The table below holds 13 crystals with the zinc-blende structure. Its columns give the maximum zone-centre phonon frequency without LO shift and lattice parameter a. The values come from calculations with PET-OMat-S in UPET 0.3.1. The column for mean atomic mass comes from the chemical formula alone.

```
crystal,"max. phonon at Γ, no LO shift (cm⁻¹)",mean atomic mass (u),a (Å)
HgTe,102,164,6.6690
TaGe,232,127,5.8435
HgS,154,116,5.9985
CdSe,155,96,6.2075
HfC,544,95,5.0351
InAs,199,95,6.1925
InGe,136,94,6.2549
GdO,277,87,5.3790
CdS,217,72,5.9363
CdO,315,64,5.1520
TiGe,246,60,5.8474
NbC,566,52,4.8623
MgS,322,28,5.6961
```

A larger lattice parameter a usually means a lower maximum zone-centre phonon frequency without LO shift in this table. The link is a tendency, not an exact one. Compare CdSe with HgS. The lattice parameter a of CdSe is larger, 6.2075 Å against 5.9985 Å. But the maximum zone-centre phonon frequency without LO shift of CdSe is higher, 155 cm⁻¹ against 154 cm⁻¹. The series CdO 315 cm⁻¹, CdS 217 cm⁻¹, CdSe 155 cm⁻¹ replaces one element by the next one down its group. The maximum zone-centre phonon frequency without LO shift goes down every time. The highest maximum zone-centre phonon frequency without LO shift in the table is that of NbC. The lowest is that of HgTe.